## Volume per atom, density and minimum direct gap for crystals with the rock-salt structure

For 17 crystals with the rock-salt structure I ran rSCAN calculations in GPAW 26.7.0. The table shows the resulting volume per atom, density and minimum direct gap. The mean atomic mass isn't a calculated result. It follows directly from the formula.

| crystal | mean atomic mass (u) | volume per atom (Å³) | density (g/cm³) | minimum direct gap (eV) |
|---|---|---|---|---|
| RbI | 106.2 | 50.67 | 3.480 | 4.359 |
| KI | 83.0 | 44.47 | 3.099 | 4.500 |
| SrTe | 107.6 | 37.61 | 4.751 | 2.878 |
| CsH | 67.0 | 32.20 | 3.453 | 2.598 |
| LiI | 66.9 | 27.45 | 4.048 | 5.027 |
| CsF | 76.0 | 27.11 | 4.652 | 6.188 |
| RbH | 43.2 | 26.73 | 2.686 | 3.245 |
| GeTe | 100.1 | 26.57 | 6.256 | 0.184 |
| CaS | 36.1 | 23.08 | 2.595 | 3.628 |
| RbF | 52.2 | 22.08 | 3.929 | 6.464 |
| KH | 20.1 | 22.02 | 1.512 | 3.820 |
| KF | 29.0 | 18.50 | 2.608 | 6.938 |
| YN | 51.5 | 14.55 | 5.871 | 0.971 |
| NaH | 12.0 | 13.78 | 1.446 | 5.181 |
| NaF | 21.0 | 12.14 | 2.871 | 7.210 |
| ZnO | 40.7 | 9.69 | 6.973 | 3.054 |
| LiF | 13.0 | 8.09 | 2.662 | 10.065 |

The volume per atom ranges from 8.09 Å³ for LiF up to 50.67 Å³ for RbI. As a rough trend, the entries with a larger volume per atom also have a higher mean atomic mass. One case that doesn't fit is KH compared with ZnO. The volume per atom of KH is 22.02 Å³ and that of ZnO is 9.69 Å³, but the mean atomic mass of KH (20.1 u) is lower than the 40.7 u of ZnO. I get a mean volume per atom of 40.86 Å³ for the 3 crystals that contain iodine and 21.01 Å³ for all others. The volume per atom of RbH (26.73 Å³) is very close to that of GeTe (26.57 Å³). Their mean atomic mass is not: I get 43.2 u and 100.1 u.